Films with (111) faces and their electron affinity and ionisation energy

This covers 6 films with (111) faces. For each one the table gives electron affinity and ionisation energy, calculated with WC in GPAW. The structures were relaxed with PBEsol before these calculations.

```
crystal,crystal structure,film,electron affinity (eV),ionisation energy (eV)
Si(111),diamond,"9.4 Å, H-capped",3.591,4.7
Ge4Cl(111),–,"13 Å, H-capped, Cl at the surface",5.307,5.5
Ge(111),diamond,"13.1 Å, H-capped",4.043,4.4
Ge4Br(111),–,"13 Å, H-capped, Br at the surface",4.888,5.1
Ge4F(111),–,"13 Å, H-capped, F at the surface",6.702,6.9
Ge4H(111),–,"13 Å, H-capped, H at the surface",3.904,4.3
```

There is a rough trend. A higher ionisation energy mostly comes with a larger electron affinity. The trend breaks for Si(111) and Ge(111). Their ionisation energies are 4.7 eV and 4.4 eV, their electron affinities 3.591 eV and 4.043 eV. So Si(111) has the higher ionisation energy but a smaller electron affinity. Ge4F(111) has the largest electron affinity, at 6.702 eV. Si(111) has the smallest, at 3.591 eV.